The following table contains the calculated volume per atom and net spin moment per atom for 7 crystals of three elements. All values were obtained with PBE in VASP.

| crystal | structure | volume per atom (Å³) | net moment per atom (μB) |
|---|---|---|---|
| Rb5MnSi2 | P6_3/mmc | 43.6 | 0.000 |
| CeCuBi | half-Heusler | 25.8 | 0.307 |
| V3Tl9Pd10 | C2/m | 19.2 | 0.132 |
| CaCoP | I4_1md | 17.4 | 0.095 |
| MgNiGe | Pnma | 15.3 | 0.000 |
| CoMoSi | half-Heusler | 14.2 | 0.255 |
| FeNiO3 | R32 | 9.3 | 0.000 |

The data gave no indication that the volume per atom and the net spin moment per atom were related. Calculations with PBE generally overestimate volumes slightly, so the resulting densities are slightly underestimated.